Calculated ionisation energy, minimum direct gap and electron affinity for 18 films that contain aluminium. Method: PBE. Code: GPAW 26.7.0.

\begin{tabular}{lrrrrr}
\hline
crystal & crystal structure & film & ionisation energy (eV) & minimum direct gap (eV) & electron affinity (eV) \\
\hline
Al2CS(11-20) & R-3m & 6.4 Å & 4.688 & 0.608 & 4.234 \\
GaAlAs2(100) & C2 & 8.1 Å & 5.182 & 1.191 & 4.049 \\
AlWN2(11-20) & P3m1 & 6.0 Å & 3.830 & 0.404 & 3.496 \\
Al2SbAs(11-20) & R3m & 12.7 Å & 4.955 & 1.200 & 4.199 \\
Al2CO(11-20) & P-6m2 & 10.4 Å & 5.251 & 2.337 & 2.915 \\
VAlO4(100) & I-4m2 & 3.7 Å & 7.763 & 2.861 & 5.010 \\
Al2O3(010) & Pnnm & 9.7 Å & 7.412 & 3.222 & 4.190 \\
GaAlP2(11-20) & R3m & 5.8 Å & 5.474 & 0.528 & 4.956 \\
Al2SeS(100) & Pmn2\_1 & 3.7 Å & 5.353 & 2.270 & 3.174 \\
KAlF4(100) & I-4m2 & 18.3 Å & 8.876 & 6.118 & 2.778 \\
AlInO3(11-20) & R3c & 5.2 Å & 6.359 & 1.507 & 4.853 \\
AlGaInSb3(11-20) & P3m1 & 9.0 Å & 4.685 & 0.934 & 3.918 \\
AlGa5N6(10-10) & P31m & 4.8 Å & 5.553 & 1.294 & 4.259 \\
YAl3N4(11-20) & P3m1 & 6.5 Å & 4.572 & 2.182 & 2.389 \\
Al5B5As2N8(11-20) & – & 7 Å, As at the surface & 5.225 & 1.625 & 3.798 \\
AlIn2As2P(11-20) & P3m1 & 8.4 Å & 5.171 & 1.222 & 3.949 \\
AlIn2Sb3(100) & I-4m2 & 4.6 Å & 4.861 & 1.049 & 3.812 \\
AlCuS2(110) & I-42d & 5.7 Å & 5.698 & 1.357 & 4.571 \\
\hline
\end{tabular}

Most crystals here follow one pattern. The higher the ionisation energy, the larger the minimum direct gap. A few break it. GaAlP2(11-20) is an exception with respect to YAl3N4(11-20). Its ionisation energy is higher (5.474 eV against 4.572 eV), but its minimum direct gap is smaller (0.528 eV against 2.182 eV). Largest value of minimum direct gap is for KAlF4(100) (6.118 eV). Smallest is for AlWN2(11-20) (0.404 eV).